The table below lists the maximum atomic spin moment and gap between filled and empty levels of 7 point defects in crystals that contain aluminium, all calculated with PBE in CP2K.

```
crystal    crystal structure                                           defect  max. spin moment of an atom (μB)  gap between filled and empty levels (eV)
AlFeBi2O6                 R3                 F interstitial, cell of 31 atoms                              4.13                                       0.7
Al2S3                     Cc                        N-doped, cell of 30 atoms                              0.87                                       0.5
AlGaInN3                  Cm       In vacancy (site 1 of 2), cell of 23 atoms                              0.80                                       0.2
Al2O3                    R3m  8.33% N, −2% biaxial strain in the (0001) plane                              0.79                                       0.7
Al5As4P                  R3m                As interstitial, cell of 31 atoms                              0.65                                       0.1
AlGa3AsP3                R3m       Ga vacancy (site 3 of 3), cell of 31 atoms                              0.30                                       0.0
Al2AsP                 P-4m2                     As vacancy, cell of 31 atoms                              0.15                                       0.0
```

If the crystals are compared in pairs, the one with the larger gap between filled and empty levels mostly has the larger maximum atomic spin moment too. Al2O3 with 8.33% N and N-doped Al2S3 go against this trend. Al2O3 with 8.33% N has the larger gap between filled and empty levels of the two (0.7 eV against 0.5 eV), yet its maximum atomic spin moment, 0.79 μB, is smaller than that of N-doped Al2S3, 0.87 μB. The mean gap between filled and empty levels is 0.0 eV for the 3 crystals that contain phosphorus and 0.5 eV for all other crystals in the table.